### Calculated formation energy and mean nearest-neighbour distance of crystals of three elements

This table lists the formation energy and mean nearest-neighbour distance of 13 crystals of three elements, calculated with PBE in GPAW 26.7.0. The mean atomic mass isn't a calculated result. It follows directly from the formula.

```
crystal,mean atomic mass (u),formation energy (eV/atom),mean nearest-neighbour distance (Å)
InAu6Sn (P4/mmm),177,-0.07,3.000
HgPtSe2 (C2/m),138,-0.26,2.491
PtWSi (Pnma),136,-0.26,2.403
CuAgSn (half-Heusler),97,0.05,2.684
Cu6AuPt (Fm-3m),97,-0.10,2.661
Si3Sn4Pb (Pmm2),96,0.20,2.641
Lu2CdS4 (spinel),84,-1.66,2.602
SrZn2Ga2 (P4/nmm),72,-0.35,2.747
Ti4TeS3 (P-6m2),52,-1.19,2.524
NaPd2O3 (R-3m),47,-0.74,2.118
Na6PbO5 (I4mm),35,-1.28,2.264
SiGeO4 (P6_3),27,-2.09,1.656
K2PdH4 (I4/mmm),27,-0.30,1.999
```

The mean nearest-neighbour distance ranges from 1.656 Å for SiGeO4 up to 3.000 Å for InAu6Sn. Crystals with a larger mean nearest-neighbour distance tend to have a higher mean atomic mass as well.

Compare SrZn2Ga2 with HgPtSe2. Although the mean nearest-neighbour distance of SrZn2Ga2 is larger (2.747 Å against 2.491 Å), its mean atomic mass is lower, at 72 u against 138 u. The mean nearest-neighbour distance hardly tells HgPtSe2 and Ti4TeS3 apart (2.491 Å against 2.524 Å). The mean atomic mass does, with 138 u against 52 u.